### Calculated density of states near the Fermi level and Fermi velocity of crystals of the CsCl type

FLEUR MaX-R8.1 calculations with LDA supplied the density of states near the Fermi level and Fermi velocity of the 11 crystals of the CsCl type tabulated below. Relaxed structures served as input, obtained beforehand with PBE.

```
crystal  DOS within 0.2 eV of the Fermi level (states/eV per atom)  mean Fermi velocity (×10⁵ m/s)
LiAu                                                         0.241                           10.95
LiAg                                                         0.291                            8.82
AlCu                                                         0.344                            8.66
VMn                                                          0.390                            4.78
YAu                                                          0.611                            6.02
MnRu                                                         0.729                            4.54
ScRu                                                         0.977                            4.95
BaCu                                                         0.983                            5.02
MnFe                                                         1.262                            2.85
ZrCu                                                         1.415                            2.85
NbRu                                                         1.587                            3.10
```

In most cases, a crystal whose density of states near the Fermi level is higher has a lower Fermi velocity. Compared with VMn, BaCu has a higher density of states near the Fermi level, 0.983 states/eV per atom against 0.390 states/eV per atom. Even so, its Fermi velocity of 5.02 ×10⁵ m/s is higher than that of VMn, 4.78 ×10⁵ m/s.